### Point defects in crystals that contain titanium: change in volume per atom and distance to the site's neighbours

Unnamed-code calculations with PBE supplied the change in volume per atom and distance to the site's neighbours of the 20 point defects in crystals that contain titanium tabulated below.

\begin{tabular}{lrrrr}
\hline
crystal & crystal structure & defect & change in volume (\%) & mean distance to neighbours (Å) \\
\hline
TiSn3O8 & Immm & 11.1\% Al & -2.01 & 1.97 \\
Zr2HfTiSi4 & Pm & Mo-doped, cell of 32 atoms & -1.54 & 2.66 \\
SrTiO3 & cubic perovskite & 25\% Lu & -1.36 & 2.71 \\
TiWSi2 & P-6m2 & Mo-doped, cell of 36 atoms & -0.02 & 2.57 \\
TiSi2 & Fddd & As-doped, +2.4\% biaxial strain in the (001) plane, cell of 36 atoms & 0.05 & 2.75 \\
Hf5TiN6 & P-3m1 & Zr-doped, cell of 48 atoms & 0.12 & 2.28 \\
ZrHfTi2W8 & P3m1 & 25\% Nb & 0.14 & 3.16 \\
TiO2 & Pnnm & 3.12\% H, −1.5\% biaxial strain in the (100) plane & 0.19 & 2.11 \\
HfTiPb2O6 & P4mm & Sb-doped, cell of 40 atoms & 0.29 & 2.16 \\
Ti & Cmmm & 2.78\% Hf, +3\% biaxial strain in the (10-10) plane & 0.42 & 3.05 \\
TiTaO4 & I4\_1md & 25\% Mn & 0.49 & 2.12 \\
Ti4Bi2O11 & C2/m & Sb-doped, cell of 34 atoms & 0.54 & 2.37 \\
Ti3TaSi4 & Pmmm & Zr-doped, cell of 32 atoms & 0.85 & 2.85 \\
HfTiSi4 & C2/m & 12.5\% Al & 1.05 & 2.71 \\
Zr3TiN4 & P4/mmm & Pb-doped, +0.75\% biaxial strain in the (001) plane, cell of 32 atoms & 1.27 & 2.45 \\
TiTaSi4 & F222 & Zr-doped, cell of 36 atoms & 1.31 & 2.90 \\
TiSi & Cmmm & Hf-doped, cell of 32 atoms & 1.49 & 2.83 \\
Hf2TiNb3N6 & P3m1 & Se-doped, cell of 48 atoms & 2.98 & 2.44 \\
Ti3WO8 & Cmmm & Bi-doped, cell of 24 atoms & 6.52 & 2.29 \\
TiV3O8 & P2/m & 12.5\% P & 14.80 & 2.27 \\
\hline
\end{tabular}

The change in volume per atom ranges from -2.01 % for TiSn3O8 with 11.1% Al to 14.80 % for TiV3O8 with 12.5% P. In this set, the change in volume per atom does not follow the distance to the site's neighbours in any recognizable way.